Calculated net spin moment per atom and density of states near the Fermi level for 18 crystals that contain tin are given in the table. The calculations used r2SCAN as implemented in the unnamed plane-wave code. These values refer to structures relaxed beforehand with PBE. The mean atomic mass follows from the formula alone and was not calculated.

| crystal | structure | net moment per atom (μB) | mean atomic mass (u) | DOS within 0.2 eV of the Fermi level (states/eV per atom) |
|---|---|---|---|---|
| TiSnPb3C3 | P3m1 | 0.300 | 103 | 0.4 |
| CoAgSnSb | Pmn2_1 | 0.251 | 102 | 0.4 |
| FeAgSnSb | Pmn2_1 | 0.622 | 101 | 0.5 |
| Co3Ag3Sn2 | R-3m | 0.551 | 92 | 0.6 |
| HfFe5Ge2Sn2 | Cm | 1.141 | 84 | 0.5 |
| Mn6SnBi | P-6m2 | 2.278 | 82 | 0.9 |
| Co3Cu3Sn2 | R-3m | 0.518 | 76 | 0.5 |
| RuSnPb2O6 | P4/mmm | 0.204 | 73 | 0.2 |
| MnFe5Ge2Sn2 | Cm | 1.434 | 72 | 0.5 |
| Mn3Fe3Sn2 | P-6m2 | 2.097 | 71 | 0.8 |
| Co4GeSn | P-6m2 | 0.749 | 71 | 1.5 |
| Mn5FeSn2 | Amm2 | 2.195 | 71 | 0.8 |
| FeSnBi2O6 | Cm | 0.402 | 69 | 0.1 |
| MnSnBi2O6 | Cm | 0.477 | 69 | 0.1 |
| La2CoSnO6 | Fm-3m | 0.300 | 55 | 0.6 |
| CdCu2SnO4 | P-3m1 | 0.079 | 53 | 0.4 |
| Sr2RuSnO6 | P4/mmm | 0.203 | 49 | 0.2 |
| TiV3SnC3 | P3m1 | 0.277 | 44 | 0.5 |

There is a general tendency for the density of states near the Fermi level to be higher in crystals whose net spin moment per atom is larger, with some departures. This does not hold for FeSnBi2O6 and CdCu2SnO4. Although the net spin moment per atom of FeSnBi2O6 is larger (0.402 μB compared with 0.079 μB), its density of states near the Fermi level is lower (0.1 states/eV per atom compared with 0.4 states/eV per atom). The largest net spin moment per atom in the table belongs to Mn6SnBi (2.278 μB), and the smallest to CdCu2SnO4 (0.079 μB). A mean net spin moment per atom of 1.696 μB is found for the 5 crystals that contain manganese, compared with 0.431 μB for the remainder.